### Crystals of four elements: elastic constant C12, longitudinal speed of sound and Debye temperature

The table lists elastic constant C12, longitudinal speed of sound and Debye temperature for 17 crystals of four elements, calculated with PET-OMat-S in UPET. The mean atomic mass follows directly from the composition and is not a calculation result.

| crystal | structure | mean atomic mass (u) | C12 (GPa) | longitudinal speed of sound (km/s) | elastic Debye temperature (K) |
|---|---|---|---|---|---|
| Zr2Hf2NbN5 | I4/mmm | 70.2 | 225.6 | 6.540 | 518.64 |
| Ta2Mo3CN4 | P3m1 | 71.8 | 205.4 | 7.226 | 612.40 |
| Nb2W2CN | P4mm | 96.6 | 198.3 | 6.166 | 475.95 |
| ZrHf2CN2 | I4mm | 81.4 | 174.0 | 6.337 | 535.30 |
| Ta2CoNiSi2 | R3m | 89.3 | 133.4 | 5.662 | 410.76 |
| Sc2TiBiO6 | R3 | 44.3 | 125.5 | 5.762 | 401.80 |
| ScInB2O6 | R-3 | 27.7 | 117.2 | 7.552 | 617.89 |
| Y2ScGaN4 | P-42m | 43.6 | 104.5 | 6.226 | 406.66 |
| ZrInFeCo | F-43m | 80.2 | 90.3 | 5.416 | 413.86 |
| InNiAgPd | P3m1 | 97.0 | 85.2 | 3.778 | 216.06 |
| Li2VCo3O8 | R3m | 26.4 | 81.1 | 6.835 | 599.86 |
| VGaSnC | P3m1 | 62.8 | 75.2 | 4.670 | 295.51 |
| AlGa2In2N5 | I-4m2 | 46.6 | 45.5 | 6.614 | 523.80 |
| CdPb4Te4Se | R3m | 153.1 | 38.0 | 2.537 | 116.90 |
| CdPb2Te2Se | P-3m1 | 143.5 | 35.5 | 2.849 | 142.95 |
| K2FeAuH6 | P4/mmm | 33.7 | 20.6 | 3.933 | 337.29 |
| Rb2GaTlCl6 | P4/mmm | 65.8 | 13.1 | 3.025 | 163.07 |

The longitudinal speed of sound ranges from 2.537 km/s for CdPb4Te4Se to 7.552 km/s for ScInB2O6. Longitudinal speed of sound and Debye temperature tend to move together here. Crystals with a higher longitudinal speed of sound mostly show a higher Debye temperature. Sc2TiBiO6 and ZrInFeCo do not follow this tendency. Sc2TiBiO6 has the higher longitudinal speed of sound (5.762 km/s against 5.416 km/s), but its Debye temperature is lower (401.80 K against 413.86 K). Of the crystals listed, 6 contain nitrogen. Their mean longitudinal speed of sound is 6.518 km/s, against 4.729 km/s for the others.

These calculations do not show whether all of these crystals can be made. Some of them exist only on paper.